### Table of Poisson's ratio, shear modulus and Debye temperature for crystals that contain yttrium

The table lists the Poisson's ratio, shear modulus and Debye temperature of 9 crystals that contain yttrium, calculated with rev-vdW-DF2 in CP2K 2026.2. The mean atomic mass is not a calculated result but follows from the formula.

```
crystal      structure  Poisson's ratio  shear modulus (GPa)  mean atomic mass (u)  elastic Debye temperature (K)
YAl2InN4         P-42m             0.34                 54.6                 39.21                          472.6
YCd3             Fm-3m             0.33                 22.4                106.53                          200.1
YPd3        Cu3Au type             0.31                 59.3                102.04                          316.6
YAlN2             R-3m             0.30                 87.9                 35.98                          606.3
YAuSn     half-Heusler             0.28                 42.2                134.86                          246.8
YZn          CsCl type             0.27                 33.9                 77.14                          286.5
YAl2       cubic Laves             0.20                 59.6                 47.62                          471.2
YSc2N3            Immm             0.20                141.9                 36.81                          762.8
YB2             P6/mmm             0.15                152.1                 36.84                          780.6
```

Debye temperature and shear modulus mostly rise together here. YAl2InN4 runs against this: its Debye temperature is higher than that of YPd3 (472.6 K against 316.6 K), but its shear modulus is lower (54.6 GPa against 59.3 GPa). YB2 has the highest shear modulus in the table (152.1 GPa), and YCd3 has the lowest (22.4 GPa).